We calculated the band gaps of 6 crystals that contain gallium with r2SCAN, using GPAW 26.7.0, and the results are collected in the following table. The structures entering these calculations had been optimized with PBE. The values of the mean atomic mass derive from the formula of each crystal, not from the calculations.

<table>
<tr><th>crystal</th><th>structure</th><th>mean atomic mass (u)</th><th>band gap (eV)</th></tr>
<tr><td>ScAl2GaN4</td><td>Pm</td><td>28.1</td><td>3.63</td></tr>
<tr><td>Y5GaN6</td><td>Cm</td><td>49.9</td><td>1.35</td></tr>
<tr><td>TiGa</td><td>P4/mmm</td><td>58.8</td><td>0.00</td></tr>
<tr><td>Al2Ga2InAs4P</td><td>Cm</td><td>63.9</td><td>1.19</td></tr>
<tr><td>Al3Ga5As8</td><td>P3m1</td><td>64.3</td><td>1.05</td></tr>
<tr><td>Ga3SbAs2</td><td>P3m1</td><td>80.1</td><td>0.00</td></tr>
</table>

Averaged over the 3 crystals that contain aluminium, the band gap is 1.96 eV, and over the others 0.45 eV. As a rule, though not without exceptions, crystals whose band gap is larger have a lower mean atomic mass. An exception is Al3Ga5As8: its band gap (1.05 eV) is larger than that of TiGa (0.00 eV), yet its mean atomic mass (64.3 u) is higher than that of TiGa (58.8 u).